Films that contain mercury: mean nearest-neighbour distance and electron affinity

For 9 films that contain mercury, the mean nearest-neighbour distance and electron affinity were calculated with PBEsol, using the unnamed plane-wave code, and are listed in the table.

| crystal | crystal structure | film | mean nearest-neighbour distance (Å) | electron affinity (eV) |
|---|---|---|---|---|
| Zn2CdHg2Te5(010) | Imm2 | 4.5 Å | 2.6503 | 3.56 |
| Be2CdHgS4(11-20) | P3m1 | 5.6 Å | 2.1983 | 3.96 |
| HgTe(110) | zinc blende | 9.3 Å | 2.7589 | 4.26 |
| Zn2CdHgS4(11-20) | P3m1 | 9.8 Å | 2.3380 | 4.25 |
| ZnCd2Hg2S5(010) | Cm | 4.1 Å | 2.3676 | 4.03 |
| MgHgS2(010) | Cm | 10.3 Å | 2.4328 | 4.36 |
| Ag2HgSiTe4(100) | I-42m | 6.3 Å | 2.5613 | 4.13 |
| InHgPSe(11-20) | R3m | 8.4 Å | 2.5111 | 4.39 |
| HgP4(010) | P2_1/c | 13.0 Å | 2.2633 | 4.44 |

The electron affinity ranges from 3.56 eV for Zn2CdHg2Te5(010) to 4.44 eV for HgP4(010). No clear trend links the mean nearest-neighbour distance to the electron affinity in the data shown. The mean electron affinity is 3.95 eV among the 4 crystals that contain cadmium and 4.32 eV among those that do not.